### Screening point defects in crystals that contain nitrogen by maximum shift of a host atom and defect formation energy

The table below lists the maximum shift of a host atom and defect formation energy of 9 point defects in crystals that contain nitrogen, calculated with PBE in the unnamed plane-wave code.

| crystal | crystal structure | defect | max. shift of a host atom (Å) | defect formation energy (eV) |
|---|---|---|---|---|
| GaIn3N4 | P-43m | In interstitial, cell of 33 atoms | 2.19 | 5.6 |
| Sc3Al2InN6 | P4mm | N interstitial, cell of 49 atoms | 0.26 | 5.8 |
| LaSc3N4 | Cmmm | Sc vacancy (site 2 of 2), cell of 31 atoms | 0.21 | 9.2 |
| Y2ScInN4 | I4/mmm | Y vacancy, cell of 31 atoms | 0.17 | 8.7 |
| Zr7HfN8 | C2/m | H interstitial, cell of 33 atoms | 0.12 | 1.4 |
| TaWN2 | Imm2 | Ta vacancy, cell of 31 atoms | 0.12 | 0.3 |
| GaAlN2 | Cm | Ga-on-Al antisite (site 3 of 3), cell of 48 atoms | 0.06 | 1.9 |
| ZrNbN2 | P-6m2 | Zr-on-Nb antisite, cell of 36 atoms | 0.04 | −1.1 |
| Hf3CN2 | I4/mmm | N-on-C antisite, cell of 30 atoms | 0.02 | −1.2 |

The defect formation energy ranges from −1.2 eV for the N-on-C antisite in Hf3CN2 to 9.2 eV for the Sc vacancy in LaSc3N4. Crystals with a larger maximum shift of a host atom tend to have a higher defect formation energy as well, though not without exceptions. Compare the In interstitial in GaIn3N4 and the Sc vacancy in LaSc3N4. The maximum shift of a host atom of the In interstitial in GaIn3N4 (2.19 Å) is larger than that of the Sc vacancy in LaSc3N4 (0.21 Å), but the defect formation energy of the In interstitial in GaIn3N4 (5.6 eV) is lower than that of the Sc vacancy in LaSc3N4 (9.2 eV). Among the crystals that contain scandium, 3 in number, the mean defect formation energy is 7.9 eV, against 1.1 eV among the others.

Here the defects carry no charge, and the energies refer to atoms taken from or given to the pure elements.